Density of states near the Fermi level and change in volume per atom in a set of indium-doped crystals that contain tin

For this report, the density of states near the Fermi level and change in volume per atom of 13 indium-doped crystals that contain tin were calculated with PBEsol using the unnamed code, and the results are collected in the following table.

| crystal | crystal structure | defect | DOS within 0.4 eV of the Fermi level (states/eV per atom) | change in volume (%) |
|---|---|---|---|---|
| Si2Ge3Sn5 | R3m | In-doped, cell of 30 atoms | 0.149 | −0.393 |
| MgAu2Sn2Pb | R3m | In-doped, cell of 24 atoms | 0.380 | −1.403 |
| Si2Ge3Sn | P3m1 | In-doped, cell of 24 atoms | 0.104 | −0.522 |
| Si5Ge5SnC | Pm | In-doped, cell of 24 atoms | 0.125 | 2.424 |
| GeSn5 | Cm | In-doped, cell of 24 atoms | 0.175 | −0.306 |
| GeSn | P3m1 | In-doped, cell of 24 atoms | 0.158 | −0.626 |
| Si3Sn | R-3m | In-doped, cell of 32 atoms | 0.103 | −0.113 |
| ThCoSn | P-62m | In-doped, cell of 27 atoms | 0.524 | −0.003 |
| RhSn2 | I4/mcm | In-doped, cell of 24 atoms | 0.394 | −0.089 |
| Cu5Au3Sn8 | P2/m | In-doped, cell of 32 atoms | 0.341 | −0.250 |
| Ag2HgSnTe2Se2 | Fmm2 | In-doped, cell of 32 atoms | 0.250 | −0.416 |
| IrSn2 | fluorite | In-doped, cell of 24 atoms | 0.449 | −0.195 |
| Ag4SnBi | F-43m | In-doped, cell of 24 atoms | 0.310 | −1.171 |

The change in volume per atom does not follow the density of states near the Fermi level in any obvious pattern across this set of crystals. The two ends of the range of change in volume per atom are In-doped Si5Ge5SnC, with the largest change in volume per atom of 2.424 %, and In-doped MgAu2Sn2Pb, with the smallest change in volume per atom of −1.403 %. The 4 crystals that contain silicon have a mean change in volume per atom of 0.349 %, compared with −0.495 % for the rest.